This table covers 16 point defects in crystals that contain aluminium. Listed are maximum gap near the Fermi level, maximum shift of a host atom and outward shift of the neighbours, calculated at the PBE level with Quantum ESPRESSO.

| crystal | crystal structure | defect | max. gap near the Fermi level (eV) | max. shift of a host atom (Å) | mean outward shift of neighbours (Å) |
|---|---|---|---|---|---|
| YAl3O6 | C2/m | Al vacancy (6-fold site), cell of 29 atoms | 4.5 | 0.42 | 0.23 |
| La3Al2GaO9 | P-3m1 | La vacancy (site 1 of 2), cell of 44 atoms | 3.9 | 0.14 | 0.12 |
| Al2O3 | C2/m | O vacancy (site 1 of 3), cell of 29 atoms | 3.2 | 0.21 | -0.05 |
| GaAlN2 | P3m1 | Al-on-Ga antisite, cell of 36 atoms | 2.8 | 0.06 | -0.05 |
| AlBN2 | R3m | Al vacancy (site 2 of 2), cell of 31 atoms | 2.6 | 0.16 | 0.11 |
| Al2GaInO6 | Cm | In-on-Al antisite (6-fold site), cell of 30 atoms | 2.6 | 0.24 | 0.18 |
| LaAlO3 | Imma | O vacancy (site 1 of 2), cell of 39 atoms | 2.2 | 0.05 | 0.01 |
| ScAl3O6 | Cm | O vacancy (next to 2 Al and 1 Sc), cell of 29 atoms | 1.9 | 0.14 | -0.02 |
| ZnAlInS4 | R3m | Al-on-Zn antisite, cell of 28 atoms | 1.4 | 0.27 | -0.08 |
| Sc3Al2N5 | R-3m | Al-on-Sc antisite (site 2 of 2), cell of 40 atoms | 0.7 | 0.08 | -0.07 |
| AlGa2In3N6 | P3m1 | N vacancy (site 2 of 6), cell of 35 atoms | 0.6 | 0.16 | -0.08 |
| YAl2N3 | P-3m1 | Y-on-Al antisite, cell of 24 atoms | 0.6 | 0.16 | 0.13 |
| InAlN2 | P3m1 | Al vacancy, cell of 35 atoms | 0.6 | 0.42 | 0.39 |
| AlSb | zinc blende | Sb vacancy, cell of 31 atoms | 0.5 | 0.30 | -0.30 |
| AlGa2As2P | I-4m2 | Al-on-P antisite, +2% biaxial strain in the (001) plane, cell of 30 atoms | 0.5 | 0.17 | 0.09 |
| AlGaIn2N4 | P3m1 | In-on-Ga antisite, cell of 32 atoms | 0.4 | 0.13 | 0.13 |

The data show no consistent pattern between maximum shift of a host atom and outward shift of the neighbours.